## Density and density of states near the Fermi level results for crystals that contain iridium

This record gives calculated density and density of states near the Fermi level for 10 crystals that contain iridium. The calculations were run in Quantum ESPRESSO with PBE.

```
crystal,density (g/cm³),DOS within 0.2 eV of the Fermi level (states/eV per atom)
IrSn4 (Ccce),9.262,0.406
Mn6FeIrN2 (Fm-3m),9.615,1.246
LiGa2Ir (Heusler),9.971,0.411
Mn6PdIr (P-6m2),11.055,0.771
NiIrGe (Amm2),13.092,0.690
InIr (CsCl type),14.763,0.611
TaCoRhIr (Pmmm),15.831,0.617
AgRhIr2 (P3m1),16.364,1.028
CuPtIrRu (P4mm),16.365,0.703
NbIr3 (Cu3Au type),18.452,0.402
```

Of all entries, NbIr3 had the highest density (18.452 g/cm³) and IrSn4 the lowest (9.262 g/cm³). The density of states near the Fermi level did not follow the density in any evident way.